Table of maximum atomic spin moment and maximum gap near the Fermi level for point defects in crystals that contain antimony

The values in the following table are the maximum atomic spin moment and maximum gap near the Fermi level of 12 point defects in crystals that contain antimony. I obtained them from HSEsol calculations carried out in VASP 6.6.1. Before these calculations I relaxed the crystal structures with a different method, PBEsol.

| crystal | crystal structure | defect | max. spin moment of an atom (μB) | max. gap near the Fermi level (eV) |
|---|---|---|---|---|
| BiSbTe3 | – | Mn-doped, sheet, cell of 20 atoms | 4.2 | 0.887 |
| Al5Sb2P3 | I-4m2 | 4% Zn | 0.0 | 1.201 |
| BiSbSe3 | – | As-doped, sheet, cell of 35 atoms | 0.1 | 0.769 |
| Sb2S2IBr | – | 25% Se, sheet | 0.2 | 1.783 |
| Li3Sb | Fm-3m | Sb vacancy, cell of 31 atoms | 0.0 | 0.399 |
| Ba2LaSbO6 | R-3 | Mg-doped, cell of 40 atoms | 0.1 | 4.752 |
| Al4Sb3P | P-43m | Sb interstitial, cell of 33 atoms | 0.1 | 0.680 |
| GaAlSb2 | R3m | Sb vacancy (next to 3 Al and 1 Ga), cell of 27 atoms | 0.2 | 0.557 |
| Mg3Sb2 | C2/m | Mg vacancy (6-fold site), −2% biaxial strain in the (10-10) plane, cell of 29 atoms | 0.0 | 0.390 |
| Sb4Te2SeS3 | – | Sn-doped, sheet, cell of 40 atoms | 0.2 | 0.417 |
| InAlSb2 | R3m | Sb vacancy (next to 1 Al and 3 In), cell of 27 atoms | 0.1 | 0.632 |
| Rb3Au3Sb2 | R-3m | Pt-doped, cell of 32 atoms | 0.3 | 0.461 |

Between maximum gap near the Fermi level and maximum atomic spin moment there is no evident link in these data. No crystal here exceeds the maximum gap near the Fermi level of Mg-doped Ba2LaSbO6, which is 4.752 eV, and none falls below that of the Mg vacancy in Mg3Sb2, which is 0.390 eV.